## Crystals of space group Cm that contain oxygen: Debye temperature, mean nearest-neighbour distance and longitudinal speed of sound

Each row gives the calculated Debye temperature, mean nearest-neighbour distance and longitudinal speed of sound of one of 10 crystals of space group Cm that contain oxygen (PET-OMat-S, UPET).

| crystal | elastic Debye temperature (K) | mean nearest-neighbour distance (Å) | longitudinal speed of sound (km/s) |
|---|---|---|---|
| TaVAl2O8 | 574.21 | 1.825 | 7.36 |
| TaNbAl2O8 | 560.61 | 1.880 | 7.35 |
| Ta2NbAsO10 | 463.06 | 1.880 | 6.02 |
| Ta3NbN4O4 | 417.77 | 1.965 | 6.41 |
| HfVO4 | 409.96 | 1.899 | 5.86 |
| HfW2SnN4O4 | 398.13 | 1.957 | 5.99 |
| Sc2FeSbO6 | 340.45 | 1.945 | 4.91 |
| TaNbO5 | 285.60 | 1.897 | 4.69 |
| MnCdO2 | 277.69 | 2.122 | 4.90 |
| CdCu3O4 | 240.51 | 1.986 | 4.71 |

Where the Debye temperature is higher, the mean nearest-neighbour distance tends to be smaller. Ta3NbN4O4 goes against this: its Debye temperature is higher than that of TaNbO5 (417.77 K against 285.60 K), yet its mean nearest-neighbour distance is larger (1.965 Å against 1.897 Å). The mean nearest-neighbour distance is largest for MnCdO2, at 2.122 Å, and smallest for TaVAl2O8, at 1.825 Å.